# Point defects in crystals that contain silicon: calculated distance to the site's neighbours and change in volume per atom

Using VASP 6.6.1 at the PBE level, we calculated the distance to the site's neighbours and change in volume per atom of 15 point defects in crystals that contain silicon. The results are tabulated below.

| crystal | crystal structure | defect | mean distance to neighbours (Å) | change in volume (%) |
|---|---|---|---|---|
| V2CoNiSi2 | P-4m2 | Ta-doped, cell of 24 atoms | 2.63 | 1.72 |
| SiGe | R3m | 25% C | 2.18 | -13.35 |
| Cr2MoSi6 | C222 | Ta-doped, cell of 36 atoms | 2.60 | 0.88 |
| K2Si2Pb2O7 | P-3 | P-doped, cell of 26 atoms | 2.35 | 5.77 |
| HfSi2SnO8 | I-4m2 | Ti-doped, cell of 48 atoms | 2.15 | -1.17 |
| Ti2CoNiSi2 | Pmn2_1 | 12.5% Hf | 2.76 | 1.48 |
| FeCoSi4 | R-3m | Zn-doped, cell of 24 atoms | 2.48 | 2.35 |
| ZrTiSi4 | Amm2 | 11.1% Sc | 2.80 | -0.04 |
| Si2GeC | P3m1 | 11.1% N | 2.08 | 0.51 |
| LaZr3Si4 | Pm | 8.33% Nb, −0.75% biaxial strain in the (001) plane | 2.77 | -0.67 |
| WMoSi4 | P2 | 8.33% P | 2.63 | 0.20 |
| CoNi2Si6 | Immm | 16.7% Ge | 2.40 | 3.28 |
| Pd2SiGe | Pmn2_1 | 12.5% Ga | 2.69 | -0.25 |
| Co3Ni2Si10 | C2/m | 10% Al | 2.39 | 1.45 |
| Hf3Si3N8 | R-3m | C-doped, cell of 28 atoms | 2.09 | 1.03 |

No clear trend links the change in volume per atom to the distance to the site's neighbours across this set. Of the crystals listed, ZrTiSi4 with 11.1% Sc has the largest distance to the site's neighbours (2.80 Å) and Si2GeC with 11.1% N the smallest (2.08 Å).